**Table of volume per atom and density for crystals that contain tellurium**

We calculated the volume per atom and density of 10 crystals that contain tellurium. The method was PBE, and the program was VASP. The results are in the table. The mean atomic mass in the table followed directly from each formula.

| crystal | structure | mean atomic mass (u) | volume per atom (Å³) | density (g/cm³) |
|---|---|---|---|---|
| Te3O7 | R-3m | 49.5 | 24.76 | 3.3 |
| Mg5Te3 | P-3m1 | 63.0 | 28.01 | 3.7 |
| Mg3CdTe4 | P-4m2 | 87.0 | 34.89 | 4.1 |
| BaTe | NiAs type | 132.5 | 44.27 | 5.0 |
| GeSb2Te4 | P4/mmm | 118.1 | 30.52 | 6.4 |
| SmGaTe3 | cubic perovskite | 120.6 | 30.82 | 6.5 |
| Sn2As2Te | Immm | 103.0 | 26.23 | 6.5 |
| NbMoTe4 | P-3m1 | 116.5 | 27.76 | 7.0 |
| BiTe3 | P6_3/mmc | 147.9 | 33.74 | 7.3 |
| HgTe | P6_3mc | 164.1 | 36.80 | 7.4 |

BaTe had the largest volume per atom in the table, 44.27 Å³. Te3O7 had the smallest, 24.76 Å³. Mean atomic mass and volume per atom tended to rise together. A higher mean atomic mass usually came with a larger volume per atom. An exception appeared with GeSb2Te4. Its mean atomic mass of 118.1 u exceeded the 87.0 u of Mg3CdTe4. Its volume per atom of 30.52 Å³ was nonetheless smaller than that of Mg3CdTe4, which was 34.89 Å³. PBE tends to overestimate volumes a little. The densities are then a little too low.